### Maximum shift of a host atom and density of states near the Fermi level of point defects in crystals that contain silicon: calculated values

Using VASP 6.6.1 with LDA, I calculated the maximum shift of a host atom and density of states near the Fermi level of 12 point defects in crystals that contain silicon, and these are the values.

| crystal | crystal structure | defect | max. shift of a host atom (Å) | DOS within 0.4 eV of the Fermi level (states/eV per atom) |
|---|---|---|---|---|
| Ti2NiRuSi2 | R-3m | Ni interstitial, cell of 25 atoms | 2.82 | 0.650 |
| CoSi2 | fluorite | Si interstitial, cell of 49 atoms | 2.04 | 0.260 |
| NbPt2Si3 | Pmc2_1 | Nb interstitial, cell of 25 atoms | 1.46 | 0.224 |
| ZrPtSi2 | Pmma | Zr-on-Pt antisite, cell of 32 atoms | 0.97 | 0.483 |
| Si3Ge2C | P3m1 | Ge vacancy (site 2 of 2), cell of 23 atoms | 0.55 | 0.248 |
| PdPtSi2 | Pmn2_1 | O interstitial, cell of 33 atoms | 0.50 | 0.248 |
| SiSn | P3m1 | Si-on-Sn antisite (next to 4 Sn), cell of 24 atoms | 0.21 | 0.145 |
| TiPd2PtSi4 | Pm | Si-on-Pd antisite (11-fold site), cell of 32 atoms | 0.21 | 0.362 |
| Hf2Si | I4/mcm | Hf vacancy, cell of 23 atoms | 0.16 | 0.668 |
| TiVSi4 | P2/c | V vacancy, cell of 23 atoms | 0.12 | 0.387 |
| Ta5Si3 | I4/mcm | Si vacancy (10-fold site), cell of 31 atoms | 0.06 | 0.371 |
| WSi2 | I4/mmm | Si-on-W antisite, cell of 27 atoms | 0.05 | 0.229 |

The maximum shift of a host atom and the density of states near the Fermi level do not appear to be related in any clear way here.